Calculated minimum optical phonon frequency, volume per atom and maximum zone-centre phonon frequency without LO shift of crystals of space group C222 that contain tin

Listed are 7 crystals of space group C222 that contain tin together with their minimum optical phonon frequency, volume per atom and maximum zone-centre phonon frequency without LO shift. The values were calculated in SevenNet with SevenNet-0.

```
crystal,min. optical phonon at Γ (cm⁻¹),volume per atom (Å³),"max. phonon at Γ, no LO shift (cm⁻¹)"
AuPdSn8,18.8,25.635,125.19
CuAuSn8,20.1,25.456,130.59
AuPtSn8,21.4,25.627,133.74
NiAuSn8,27.1,24.754,148.84
CoAuSn8,28.7,24.603,160.95
Ti2SnO6,-47.0,21.444,929.82
Ge2SnO6,-116.4,18.654,964.22
```

For most pairs of crystals in the table, the one with the higher maximum zone-centre phonon frequency without LO shift has the smaller volume per atom. AuPtSn8 and CuAuSn8 illustrate that the relation is not strict: AuPtSn8 has the higher maximum zone-centre phonon frequency without LO shift of the two (133.74 cm⁻¹ against 130.59 cm⁻¹), yet the larger volume per atom (25.627 Å³ against 25.456 Å³). With 25.635 Å³, AuPdSn8 shows the largest volume per atom of the set, while Ge2SnO6, with 18.654 Å³, shows the smallest. The table reports phonon frequencies, with imaginary values written as negative numbers. A structure that has one or more of these is not stable in this form.